## A table of crystals of space group R-3c that contain fluorine and their minimum direct gaps

We calculated the minimum direct gaps for 7 crystals of space group R-3c that contain fluorine with PBE in GPAW, and the results are listed below. The mean atomic mass is worked out from the formula, not from the calculations.

| crystal | mean atomic mass (u) | minimum direct gap (eV) |
|---|---|---|
| RhF3 | 40 | 0.876 |
| InF3 | 43 | 3.859 |
| K3CO3F | 25 | 3.883 |
| GaF3 | 32 | 4.439 |
| ScF3 | 25 | 5.895 |
| KH3F4 | 15 | 7.299 |
| AlF3 | 21 | 7.427 |

The minimum direct gap runs from 0.876 eV for RhF3 up to 7.427 eV for AlF3. Crystals with a larger minimum direct gap mostly have a lower mean atomic mass. Here is one case that does not fit: the minimum direct gap is 3.859 eV for InF3 and 0.876 eV for RhF3, while the mean atomic mass is 43 u for InF3 and 40 u for RhF3, so InF3 has the higher mean atomic mass of the two. For AlF3 7.427 eV, GaF3 4.439 eV, InF3 3.859 eV, where one element moves down its group and the rest stays the same, the minimum direct gap drops from each crystal to the next. InF3 and K3CO3F have nearly the same minimum direct gap (3.859 eV and 3.883 eV), but clearly different values of the mean atomic mass: 43 u and 25 u.